The minimum direct gaps of 9 crystals of space group Cm were determined by MS2 calculations in VASP 6.6.1 and are presented below. All calculations were performed on structures previously relaxed at the PBE level. The mean atomic mass listed in the table is derived from the composition rather than from the calculations.

```
crystal     mean atomic mass (u)  minimum direct gap (eV)
Zn3CdO4                    46.57                     0.32
GaInN2                     53.14                     0.32
InAlN2                     42.45                     1.18
AlGa3In2N6                 45.82                     0.99
ScInN2                     46.95                     1.45
SiGe11                     68.92                     0.29
InBN2                      38.41                     0.90
CdSn3O4                    66.57                     0.88
Al2GaN3                    27.62                     3.32
```

Among the crystals considered, Al2GaN3 has the largest minimum direct gap (3.32 eV), while SiGe11 has the smallest (0.29 eV). A larger minimum direct gap is, for the most part, accompanied by a lower mean atomic mass.

A counterexample is given by ScInN2 and InBN2. With a minimum direct gap of 1.45 eV, ScInN2 exceeds InBN2 (0.90 eV) in this respect, but its mean atomic mass, 46.95 u, is higher than the 38.41 u found for InBN2. The 3 crystals that contain aluminium have a mean minimum direct gap of 1.83 eV, compared with 0.69 eV for the remaining entries.